# On the maximum zone-centre phonon frequency without LO shift, volume per atom and density of crystals that contain niobium

The table below lists the maximum zone-centre phonon frequency without LO shift, volume per atom and density of 6 crystals that contain niobium, as calculated with LDA in Quantum ESPRESSO. The column of mean atomic mass followed from the formula alone and was not part of the calculated results. With LDA, calculated volumes generally fall short of measured ones by a small amount, so the densities come out somewhat high.

```
crystal,mean atomic mass (u),"max. phonon at Γ, no LO shift (cm⁻¹)",volume per atom (Å³),density (g/cm³)
LiNbO2 (P6_3/mmc),33,720.90,9.13,5.992
NbO (Pm-3m),54,530.40,12.04,7.513
NbMo (CsCl type),94,259.32,15.97,9.818
NbCoSi (half-Heusler),60,343.10,14.11,7.057
NbN (rock salt),53,422.16,10.32,8.598
TiNbRu2 (Heusler),86,217.40,14.50,9.816
```

A higher density was usually found in the crystals whose volume per atom was larger. This tendency did not hold for NbCoSi and NbN. Although NbCoSi had the larger volume per atom (14.11 Å³ against 10.32 Å³), its density of 7.057 g/cm³ was lower than the 8.598 g/cm³ of NbN. The densities reported here were the mean atomic mass divided by the volume per atom, taken in u and Å³ respectively and multiplied by 1.6605 to give g/cm³. The highest density in the table was that of NbMo (9.818 g/cm³), and the lowest was that of LiNbO2 (5.992 g/cm³).